### Volume per atom and density of states near the Fermi level across a set of crystals of space group P-62m

Each row of the table belongs to one of 9 crystals of space group P-62m and gives volume per atom and density of states near the Fermi level, calculated with r2SCAN in VASP.

| crystal | volume per atom (Å³) | DOS within 0.2 eV of the Fermi level (states/eV per atom) |
|---|---|---|
| ScAgSi | 17.7 | 0.17 |
| Cu2Ge | 13.9 | 0.28 |
| ZrNiCu | 14.8 | 0.70 |
| ScRuGe | 16.2 | 0.26 |
| ZrTi5 | 18.4 | 1.01 |
| ZrReSi | 16.0 | 0.24 |
| ThCoPb | 21.9 | 0.31 |
| ThGaIr | 20.6 | 0.57 |
| Ni2P | 10.9 | 0.57 |

Of the crystals in the table, ThCoPb has the largest volume per atom, 21.9 Å³, and Ni2P the smallest volume per atom, 10.9 Å³. Here, knowing the volume per atom of a crystal says little about its density of states near the Fermi level.